# Point defects in crystals that contain silicon: calculated density of states near the Fermi level and substitution energy

Using VASP with PBEsol, the density of states near the Fermi level and substitution energy were calculated for 10 point defects in crystals that contain silicon, and the table below presents them side by side.

| crystal | crystal structure | defect | DOS within 0.4 eV of the Fermi level (states/eV per atom) | substitution energy (eV) |
|---|---|---|---|---|
| TaSiC2 | R3m | N-doped, cell of 28 atoms | 0.357 | -1.44 |
| NbSi4C5 | Imm2 | N-doped, cell of 50 atoms | 0.224 | -1.37 |
| PdSi | Pnma | Al-doped, cell of 32 atoms | 0.260 | -0.56 |
| W2MoSi5Ge | Cm | Al-doped, cell of 36 atoms | 0.165 | -0.51 |
| SiSn | Ama2 | Ge-doped, cell of 32 atoms | 0.404 | -0.23 |
| SiGe2Sn | R3m | Sc-doped, cell of 32 atoms | 0.154 | 0.44 |
| ScNbSi4 | I4/mmm | Mo-doped, cell of 24 atoms | 0.556 | 0.91 |
| Si3Ge2C | P3m1 | Sb-doped, cell of 24 atoms | 0.173 | 1.67 |
| CoPtSi2 | Pmn2_1 | Ga-doped, cell of 32 atoms | 0.294 | 2.49 |
| WSi2 | I4/mmm | Ce-doped, cell of 27 atoms | 0.349 | 3.72 |

For this set of crystals, the density of states near the Fermi level and the substitution energy vary largely independently of one another. If we separate out the 3 crystals that contain germanium, their mean density of states near the Fermi level is 0.164 states/eV per atom, while the others average 0.349 states/eV per atom.

Each defect here is neutral, and its energy is calculated for atoms exchanged with the pure elements.